# Crystals of space group P3m1: minimum direct gap, mean nearest-neighbour distance and minimum optical phonon frequency from calculation

All values of minimum direct gap, mean nearest-neighbour distance and minimum optical phonon frequency in this table come from PBEsol calculations performed with CP2K 2026.2 on 10 crystals of space group P3m1.

```
crystal	minimum direct gap (eV)	mean nearest-neighbour distance (Å)	min. optical phonon at Γ (cm⁻¹)
Al2InSb3	0.52	2.712	39
HfZnN2	2.57	2.022	98
ZnCdSe2	0.52	2.512	-26
Al3SbAsP	0.49	2.471	52
Pb2SbI	0.57	3.185	50
SrGaGeH	0.35	2.129	117
SrZn2AsP	0.43	2.599	74
ZrGeC2	1.24	2.046	120
InAlSb2	0.26	2.733	34
CdPbTe2	1.24	2.901	11
```

Crystals with a larger mean nearest-neighbour distance tend to have a lower minimum optical phonon frequency. Compared with ZnCdSe2, Pb2SbI has a larger mean nearest-neighbour distance (3.185 Å vs. 2.512 Å) and still a higher minimum optical phonon frequency (50 cm⁻¹ vs. -26 cm⁻¹), contrary to the trend.

Imaginary phonon frequencies appear in this table with a negative sign. Any such value means that the structure is unstable in this form.